A table of crystals of space group P4/mmm that contain mercury with their density and lattice parameter a

We calculated the density and lattice parameter a of 6 crystals of space group P4/mmm that contain mercury with rev-vdW-DF2 in VASP, and the table collects the results.

| crystal | density (g/cm³) | a (Å) |
|---|---|---|
| Hg2Pt | 14.6 | 4.7835 |
| Li2MgHgF6 | 3.7 | 4.2518 |
| NiHg2 | 12.9 | 4.4791 |
| Hg2Pd | 12.5 | 4.7368 |
| Hg3SnS4 | 8.1 | 3.9358 |
| AuHg2 | 13.4 | 4.9794 |

The largest lattice parameter a belongs to AuHg2, at 4.9794 Å. The smallest belongs to Hg3SnS4, at 3.9358 Å. Crystals with a larger lattice parameter a mostly have a higher density as well. Li2MgHgF6 and Hg3SnS4 go against this tendency: Li2MgHgF6 has the larger lattice parameter a (4.2518 Å against 3.9358 Å), yet its density, 3.7 g/cm³, is lower than that of Hg3SnS4, 8.1 g/cm³.